Calculated band gaps are tabulated for 11 crystals of space group Pm that contain nitrogen. Calculations were done with PBEsol in GPAW. Structures were relaxed beforehand with PBE, not with the method used here. The mean atomic mass column is fixed by composition and is not a result of the calculations.

```
crystal      band gap (eV)  mean atomic mass (u)
ScGa2InN4             1.44                 44.41
Hf2Ti2CN              0.00                 79.79
Si3Ge2SnN8            2.34                 32.88
Hf4Ti2C3N3            0.00                 73.98
Ti3Si3N8              1.72                 24.28
Y3Al3InSbN8           1.39                 43.52
Si2GeN4               3.49                 26.40
Al2GaInP2N2           0.00                 41.06
Zr3Si3N8              1.89                 33.57
Hf3Si3N8              2.17                 52.27
GaInN2                0.21                 53.14
```

A steady rise in band gap is seen as one element moves down its group: Ti3Si3N8 1.72 eV, Zr3Si3N8 1.89 eV, Hf3Si3N8 2.17 eV. Where the mean atomic mass is higher, the band gap is usually smaller. Compare Hf3Si3N8 (mean atomic mass 52.27 u, band gap 2.17 eV) with Al2GaInP2N2 (mean atomic mass 41.06 u, band gap 0.00 eV). Hf3Si3N8 has the higher mean atomic mass, yet the larger band gap. The mean band gap is 2.32 eV for the 5 crystals that contain silicon and 0.51 eV for all others. These calculations do not establish that every crystal listed can be made. Some of them exist only on paper.